The table below lists the lattice parameter c and longitudinal speed of sound of 6 crystals of space group P-4m2 that contain palladium, all calculated with SevenNet-l3i5 in SevenNet.

<table>
<tr><th>crystal</th><th>c (Å)</th><th>longitudinal speed of sound (km/s)</th></tr>
<tr><td>MnCoPd3Pt3</td><td>7.7546</td><td>4.58</td></tr>
<tr><td>MnCoCu3Pd3</td><td>7.7469</td><td>4.62</td></tr>
<tr><td>TiFeNi3Pd3</td><td>7.4097</td><td>5.27</td></tr>
<tr><td>MnCoNi3Pd3</td><td>7.3819</td><td>5.21</td></tr>
<tr><td>VFeNi3Pd3</td><td>7.3083</td><td>4.98</td></tr>
<tr><td>FeCoNi3Pd3</td><td>7.1362</td><td>4.56</td></tr>
</table>

Sorting by lattice parameter c tells little about longitudinal speed of sound. The two look unrelated in this set. The highest longitudinal speed of sound belongs to TiFeNi3Pd3 (5.27 km/s), the lowest to FeCoNi3Pd3 (4.56 km/s).